This table contains calculated values of density, volume per atom and degree of spin polarisation near the Fermi level for 8 crystals that contain carbon. The calculations used PBEsol and were carried out in the unnamed plane-wave code.

```
crystal,structure,density (g/cm³),volume per atom (Å³),degree of spin polarisation (%)
TaCrC2,R-3m,10.9,9.7,27
ErZrC2,R-3m,8.6,13.6,76
Mn4Co4CO,P4/mmm,7.7,10.5,33
ErTaC2,R-3m,12.5,12.4,90
Fe4Co4CN,P4/mmm,8.1,10.0,27
Co4Ni4CN,P4/mmm,8.2,10.0,75
ErVC2,R-3m,9.0,11.1,87
Mn4Co4CN,P4/mmm,7.8,10.2,24
```

Of all entries, ErTaC2 has the highest degree of spin polarisation near the Fermi level, 90 %, and Mn4Co4CN the lowest, 24 %. The data show a tendency for a higher degree of spin polarisation near the Fermi level to go with a larger volume per atom. TaCrC2 and Mn4Co4CN deviate from this tendency. TaCrC2 has the higher degree of spin polarisation near the Fermi level of the two (27 % against 24 %), yet its volume per atom is smaller than that of Mn4Co4CN (9.7 Å³ against 10.2 Å³).

These results do not establish that all listed crystals can be made, and some of them exist only on paper.